Calculated distance to the site's neighbours, substitution energy and change in volume per atom of titanium-doped crystals that contain phosphorus

For each of 6 titanium-doped crystals that contain phosphorus, the distance to the site's neighbours, substitution energy and change in volume per atom were calculated using r2SCAN as implemented in VASP, and the results are collected in the following table.

| crystal | crystal structure | defect | mean distance to neighbours (Å) | substitution energy (eV) | change in volume (%) |
|---|---|---|---|---|---|
| TaWMoP3 | P3m1 | Ti-doped, cell of 24 atoms | 2.51 | -0.67 | -0.347 |
| NbP | I4_1md | Ti-doped, cell of 36 atoms | 2.52 | -0.09 | -0.147 |
| TaNb3As2P2 | Cm | Ti-doped, cell of 24 atoms | 2.56 | -0.03 | -0.194 |
| Nb2AsP | Cm | Ti-doped, cell of 24 atoms | 2.57 | -0.01 | -0.159 |
| Ga2InP3 | P3m1 | Ti-doped, cell of 24 atoms | 2.44 | 0.27 | 1.226 |
| AlGa4InP6 | P3m1 | Ti-doped, cell of 36 atoms | 2.42 | 0.27 | 1.001 |

In most cases, a crystal whose change in volume per atom is larger also has a substitution energy that is higher. Ti-doped NbP and Ti-doped TaNb3As2P2 provide a counterexample. The change in volume per atom of Ti-doped NbP is larger (-0.147 % against -0.194 %), but the substitution energy of Ti-doped NbP is lower (-0.09 eV against -0.03 eV). The defects considered are neutral. Defect energies are given with respect to the pure elements as the reservoirs for added or removed atoms.